# Mean nearest-neighbour distance and surface energy of films that contain indium

Listed below are the mean nearest-neighbour distance and surface energy of 14 films that contain indium. The values were calculated with MACE 0.3.16 at the MACE-MPA-0 level.

| crystal | crystal structure | film | mean nearest-neighbour distance (Å) | surface energy (J/m²) |
|---|---|---|---|---|
| GaInCu2O4(10-10) | P-3m1 | 10.9 Å | 1.91 | 0.53 |
| Sc4InN5(100) | C2/m | 18.4 Å | 2.17 | 2.75 |
| Al3In2P5(11-20) | R3m | 6.0 Å | 2.39 | 0.67 |
| InCuSe2(110) | I-42d | 4.1 Å | 2.43 | 0.32 |
| AlIn2As2P(010) | Cm | 8.4 Å | 2.46 | 0.53 |
| Ga3InSbAs3(010) | Cm | 4.2 Å | 2.50 | 0.40 |
| AlIn4SbP4(010) | Cm | 8.4 Å | 2.50 | 0.51 |
| In2Te2S(010) | Cm | 6.4 Å | 2.58 | 0.25 |
| InP(001) | rock salt | 5.5 Å | 2.70 | 0.20 |
| In3NiAg(11-20) | P3m1 | 4.6 Å | 2.72 | 0.57 |
| AlIn2Sb3(100) | I-4m2 | 4.6 Å | 2.75 | 0.37 |
| InAgAu3(11-20) | P3m1 | 6.9 Å | 2.79 | 0.59 |
| InAu3Sb2(110) | I4/mmm | 8.4 Å | 2.81 | 0.29 |
| LaInPt(10-10) | P-62m | 19.8 Å | 2.94 | 0.96 |

Within this table, the surface energy shows no systematic dependence on the mean nearest-neighbour distance. The mean nearest-neighbour distances range from 1.91 Å for GaInCu2O4(10-10) to 2.94 Å for LaInPt(10-10).